Calculated maximum zone-centre phonon frequency without LO shift, mean nearest-neighbour distance, minimum optical phonon frequency and density of crystals that contain antimony

The table lists the maximum zone-centre phonon frequency without LO shift, mean nearest-neighbour distance, minimum optical phonon frequency and density of 10 crystals that contain antimony, all calculated with r2SCAN in the unnamed plane-wave code.

```
crystal            max. phonon at Γ, no LO shift (cm⁻¹)  mean nearest-neighbour distance (Å)  min. optical phonon at Γ (cm⁻¹)  density (g/cm³)
La5Sb3 (P6_3/mcm)                                   145                               3.2594                             53.7             6.64
PtSb2 (Pa-3)                                        200                               2.6970                             79.4            10.59
Ba2LuSbO6 (Fm-3m)                                   757                               2.2059                             70.9             7.57
GaIn2Sb2As (P3m1)                                   213                               2.6610                             36.4             5.54
AlGa3Sb2As2 (Cm)                                    355                               2.5105                             53.5             5.06
AlGaIn4Sb6 (P3m1)                                   309                               2.7603                             24.6             5.37
Sb2TeSeS (Cc)                                       317                               2.5869                             28.8             4.76
In4SbAsP2 (R3m)                                     319                               2.6071                             32.2             5.19
RhSb3 (Im-3)                                        227                               2.6289                             80.6             7.71
LaZnSbSe (P4/nmm)                                   185                               2.8510                             40.5             6.34
```

The minimum optical phonon frequency ranged from 24.6 cm⁻¹ for AlGaIn4Sb6 to 80.6 cm⁻¹ for RhSb3. Where the minimum optical phonon frequency was higher, the density was usually higher too.

One counterexample was AlGa3Sb2As2, whose minimum optical phonon frequency of 53.5 cm⁻¹ was higher than that of GaIn2Sb2As, at 36.4 cm⁻¹. Its density, 5.06 g/cm³, was nevertheless lower than the 5.54 g/cm³ found for GaIn2Sb2As. Averaged over the 3 crystals that contain indium, the minimum optical phonon frequency was 31.1 cm⁻¹. For the rest it was 58.2 cm⁻¹. For PtSb2 the minimum optical phonon frequency was 79.4 cm⁻¹ and the density 10.59 g/cm³. For RhSb3 the minimum optical phonon frequency was almost the same, 80.6 cm⁻¹, while the density was clearly different, 7.71 g/cm³.